Shear modulus and mean nearest-neighbour distance of crystals of space group Pm

Calculation setup: MACE-MPA-0, code MACE. The table gives shear modulus and mean nearest-neighbour distance for 13 crystals of space group Pm.

```
crystal	shear modulus (GPa)	mean nearest-neighbour distance (Å)
ZrNi2PtSi4	40.7	2.371
Ti2V2Si3Ge	90.7	2.450
Pt2Ir2Si3Ge	80.6	2.436
In4Au4Sn3Sb	13.4	2.903
Ni4CuAg7Sn4	20.1	2.701
Al2GaIn2As2P3	32.6	2.458
Mg8TeSeS6	16.5	2.502
Ni2Pd4GeSn2	27.4	2.496
Sc4GaIn3N8	99.3	2.243
Ti3CoSi4	71.5	2.432
TaNb3P4	43.6	2.438
MgZnCd2Se4	16.4	2.577
Ir4Si3Ge	91.0	2.439
```

In most cases, the crystal with the larger mean nearest-neighbour distance has the lower shear modulus. Ti2V2Si3Ge goes against this: its mean nearest-neighbour distance is larger than that of ZrNi2PtSi4 (2.450 Å against 2.371 Å), yet its shear modulus is higher (90.7 GPa against 40.7 GPa). Splitting the table, the 5 crystals that contain silicon average 74.9 GPa in shear modulus, against 33.7 GPa for all others.